The values of formation energy and volume per atom shown here for 10 crystals that contain lanthanum come from PBE calculations carried out in CP2K 2026.2. The mean atomic mass depends only on the formula, so it is not an outcome of the calculations. Some of these crystals exist only on paper, and calculations like these do not show which of them can be made.

```
crystal     structure  formation energy (eV/atom)  volume per atom (Å³)  mean atomic mass (u)
LaTiS2N    I2_12_12_1                      −1.637                  18.3                    53
LaN         rock salt                      −1.301                  18.9                    76
NaLaSi4          Pmmm                      −0.196                  21.6                    46
LaTl3      Cu3Au type                      −0.342                  29.9                   188
LaScO3           R-3c                      −3.476                  13.6                    46
KLaTi2O6         Amm2                      −3.031                  12.4                    37
LaYSc2O6       P4/mmm                      −3.195                  13.2                    41
CaLa2HfO6      P2_1/c                      −3.400                  14.7                    59
LaI3           P6_3/m                      −1.726                  42.1                   130
LaTaO4           Cmmm                      −3.009                  15.0                    64
```

In this set, KLaTi2O6 has the smallest volume per atom, at 12.4 Å³, and LaI3 the largest volume per atom, at 42.1 Å³. Crystals with a higher mean atomic mass mostly show a larger volume per atom as well, with some exceptions. This does not hold for LaTaO4 and NaLaSi4. The mean atomic mass of LaTaO4 is higher (64 u against 46 u), but its volume per atom of 15.0 Å³ is smaller than the 21.6 Å³ of NaLaSi4.